## Young's modulus and minimum optical phonon frequency of crystals of four elements

This table gives calculated values of the Young's modulus and minimum optical phonon frequency for 9 crystals of four elements, obtained with PET-OMAD-S in UPET.

| crystal | structure | Young's modulus (GPa) | min. optical phonon at Γ (cm⁻¹) |
|---|---|---|---|
| LuScIn2N4 | Cm | 284 | 121.0 |
| Y3Al2InN6 | P3m1 | 93 | 29.9 |
| GaIn4CuS8 | F-43m | 24 | 39.5 |
| Mg4CuBi2Sb3 | Pm | 18 | 14.0 |
| LuScInN3 | Imm2 | 296 | 119.4 |
| Sn4TeSeS2 | Cmmm | 59 | −89.0 |
| Al2GaAs2N | Imm2 | 124 | 90.6 |
| LuYBiAs | R3m | 73 | 85.0 |
| AlGaInN3 | Cc | 220 | 115.5 |

- There is a general tendency for the minimum optical phonon frequency to be higher where the Young's modulus is higher.
- Compare Y3Al2InN6 (Young's modulus 93 GPa, minimum optical phonon frequency 29.9 cm⁻¹) with GaIn4CuS8 (Young's modulus 24 GPa, minimum optical phonon frequency 39.5 cm⁻¹). The Young's modulus is higher for Y3Al2InN6, but the minimum optical phonon frequency is lower, contrary to the tendency.
- The mean minimum optical phonon frequency is 95.3 cm⁻¹ for the 5 crystals that contain nitrogen and 12.4 cm⁻¹ for all others.

Frequencies listed as negative are imaginary. Their presence means that the structure, as given, is not stable. A calculated result does not establish that a crystal can be made, and some of the crystals considered here exist only on paper.